### Effective electron mass and band gap of crystals that contain selenium

The effective electron mass and band gap of 14 crystals that contain selenium follow. They were calculated with VASP 6.6.1, using PBE.

| crystal | electron mass (mₑ) | band gap (eV) |
|---|---|---|
| Cd3TeSeS (Imm2) | 0.059 | 0.4 |
| Cs3K3ZnSe4 (P6_3mc) | 0.295 | 1.6 |
| K6TaNbSe16 (C2) | 1.082 | 0.5 |
| Mg2SnSe3 (Immm) | 0.312 | 0.7 |
| K5NaSe3 (P-62m) | 0.264 | 1.2 |
| ZnAl2Se4 (I-42m) | 0.175 | 2.0 |
| NaLi4Ag3Se4 (P-43m) | 0.122 | 0.7 |
| Ba2LaNbSe6 (C2/m) | 0.418 | 0.4 |
| ScInSe3 (Cm) | 0.159 | 0.6 |
| MnCd2SeS2 (P3m1) | 0.082 | 0.4 |
| Mg6ZnCdSe8 (C2/m) | 0.225 | 0.5 |
| RbKSeBr6 (P4/nmm) | 0.413 | 1.7 |
| TeSe2 (P4_32_12) | 0.237 | 0.5 |
| Sc2Sb2Te3Se3 (Pm) | 0.452 | 0.4 |

K6TaNbSe16 has the largest effective electron mass in the table, 1.082 mₑ. Cd3TeSeS has the smallest effective electron mass, 0.059 mₑ. Sorting by effective electron mass gives no clear order in the band gap. Compare Ba2LaNbSe6 and RbKSeBr6. Effective electron mass: 0.418 mₑ and 0.413 mₑ. Band gap: 0.4 eV and 1.7 eV. Similar effective electron mass, different band gap. Crystals that contain potassium: 4 entries, mean effective electron mass 0.514 mₑ. All others: mean effective electron mass 0.224 mₑ.

Expect the PBE band gaps to be smaller than measured values. The calculations describe each crystal but not its preparation. Some of these crystals are purely theoretical.